Point defects in crystals that contain iron: change in volume per atom and maximum atomic spin moment

The table lists the change in volume per atom and maximum atomic spin moment of 8 point defects in crystals that contain iron, calculated with PBE in the unnamed plane-wave code.

```
crystal,crystal structure,defect,change in volume (%),max. spin moment of an atom (μB)
FeRuBi2O6,R3,"Co-doped, cell of 40 atoms",0.69,3.467
FePd,R-3m,25% Ag,1.80,2.937
Fe2CoPd,P4/mmm,25% Cu,0.24,2.844
FeCo,C2/m,12.5% Ni,0.20,2.707
Al3FeCo4,Im-3m,"Pt-doped, cell of 32 atoms",1.46,2.687
Fe5Co2,Fmmm,"12.5% Pt, +1.2% biaxial strain in the (001) plane",0.97,2.679
LaFe4P12,Im-3,25% Mn,1.85,1.693
LaFe4Sb12,Im-3,8.33% Si,-2.20,0.675
```

LaFe4P12 with 25% Mn has the largest change in volume per atom in the table (1.85 %), LaFe4Sb12 with 8.33% Si the smallest change in volume per atom (-2.20 %). Knowing the maximum atomic spin moment says little here about the change in volume per atom.